The band gap and surface energy of films that contain gallium

Each row of the table is one of 9 films that contain gallium. The columns give the band gap and surface energy from PBE calculations. VASP was used for all of them.

| crystal | crystal structure | film | band gap (eV) | surface energy (J/m²) |
|---|---|---|---|---|
| AlGa4As5(010) | Cm | 4.1 Å | 1.6 | 0.464 |
| Ga2Co(001) | P4/mmm | 22.8 Å | 0.0 | 1.098 |
| Al2GaAsP2(010) | Imm2 | 17.8 Å | 1.0 | 0.914 |
| GaCoCuAs(010) | Pmn2_1 | 17.3 Å | 0.0 | 1.461 |
| AlGa2As3(010) | Imm2 | 12.2 Å | 1.0 | 0.548 |
| Al3GaSb4(11-20) | R3m | 4.4 Å | 1.4 | 0.424 |
| TaGa3(100) | I4/mmm | 7.7 Å | 0.0 | 1.401 |
| GaRu2P(100) | P2_1 | 9.5 Å | 0.0 | 1.887 |
| GaCo2As(001) | P2_1 | 4.7 Å | 0.0 | 1.071 |

The surface energy is highest for GaRu2P(100) (1.887 J/m²). It is lowest for Al3GaSb4(11-20) (0.424 J/m²). Look at the surface energy and the band gap side by side. Where the surface energy is higher, the band gap is mostly smaller.

Compare AlGa4As5(010) with Al3GaSb4(11-20). The surface energy of AlGa4As5(010) is higher, 0.464 J/m² against 0.424 J/m². But the band gap of AlGa4As5(010) is larger, 1.6 eV against 1.4 eV. Among the crystals that contain aluminium, 4 in all, the mean surface energy is 0.588 J/m². Among the remaining ones it is 1.384 J/m².